# Band gap, electron affinity and ionisation energy of single layers

For 7 single layers, the band gap, electron affinity and ionisation energy were calculated with PBEsol+D3 using PySCF, and the results are collected below. The structures used here come from an earlier relaxation with r2SCAN+D3(BJ).

| crystal | band gap (eV) | electron affinity (eV) | ionisation energy (eV) |
|---|---|---|---|
| SiH | 2.1 | 2.9 | 5.05 |
| BiSbTe3 | 0.7 | 4.5 | 5.15 |
| InTe | 1.5 | 4.0 | 5.43 |
| GaSe | 2.0 | 3.8 | 5.73 |
| Bi2Se3 | 0.8 | 5.1 | 5.91 |
| SiP | 1.8 | 4.2 | 6.00 |
| AlClO | 6.0 | 1.7 | 7.77 |

Looking at the electron affinity, AlClO is at the low end of the table with 1.7 eV and Bi2Se3 at the high end with 5.1 eV. The electron affinity mostly falls as the band gap rises. It does not hold for Bi2Se3 and BiSbTe3. Here the crystal with the larger band gap, Bi2Se3 (0.8 eV against 0.7 eV), is also the one whose electron affinity is larger (5.1 eV against 4.5 eV).